# Results table: reflectance at 589 nm, mean nearest-neighbour distance and extinction coefficient at 589 nm of crystals that contain niobium

The table below lists the reflectance at 589 nm, mean nearest-neighbour distance and extinction coefficient at 589 nm of 6 crystals that contain niobium, calculated with r2SCAN in VASP 6.6.1.

```
crystal            reflectance at 589 nm (%)  mean nearest-neighbour distance (Å)  extinction coefficient at 589 nm
Nb3Si (Pm-3n)                          57.50                                2.639                              3.57
Nb5Si3 (P6_3/mcm)                      56.96                                2.608                              3.51
Zr2TiNbN2 (Amm2)                       49.71                                2.152                              2.79
AgNbO3 (P4mm)                          21.59                                2.069                              0.05
CaNbVO6 (P-1)                          15.95                                1.841                              0.00
NbTlF8 (Amm2)                           7.80                                1.992                              0.00
```

By and large, extinction coefficient at 589 nm increases along with reflectance at 589 nm across these crystals. At the top of the reflectance at 589 nm range sits Nb3Si with 57.50 %. At the bottom is NbTlF8 with 7.80 %.